Data set of crystals that contain oxygen with minimum direct gap and effective electron mass

In this table, 15 crystals that contain oxygen appear with their minimum direct gap and effective electron mass. None of the numbers were measured. All were calculated with HISS in the unnamed code.

| crystal | minimum direct gap (eV) | electron mass (mₑ) |
|---|---|---|
| Cd2SeO (P-4m2) | 1.372 | 0.14 |
| Zn2SeO (P-4m2) | 2.082 | 0.18 |
| Lu2TaN3O (Immm) | 1.771 | 0.27 |
| Sc2TaN3O (Immm) | 1.707 | 0.27 |
| Y2TaN3O (Immm) | 1.775 | 0.27 |
| SiGeSn2O8 (I-4m2) | 5.173 | 0.30 |
| SiPb2O4 (I4/mmm) | 3.461 | 0.32 |
| LuGaO3 (R-3c) | 6.907 | 0.39 |
| HfZn2SiO6 (R3) | 6.560 | 0.41 |
| Li3AlGa2O6 (P-31m) | 8.080 | 0.49 |
| BaSrHf2O6 (Imm2) | 6.393 | 0.55 |
| AlGa2Cu3O6 (C2/m) | 3.838 | 0.57 |
| BaSrZr2O6 (Imm2) | 5.955 | 0.60 |
| ScGaO3 (R-3c) | 6.650 | 1.37 |
| Ti2SiGeO8 (I-4m2) | 5.347 | 2.91 |

The largest effective electron mass in the table belongs to Ti2SiGeO8, at 2.91 mₑ, and the smallest to Cd2SeO, at 0.14 mₑ. Across the table, a larger minimum direct gap is mostly found in crystals whose effective electron mass is larger. Against this tendency, Ti2SiGeO8 has a larger effective electron mass than LuGaO3 (2.91 mₑ against 0.39 mₑ) but a smaller minimum direct gap (5.347 eV against 6.907 eV).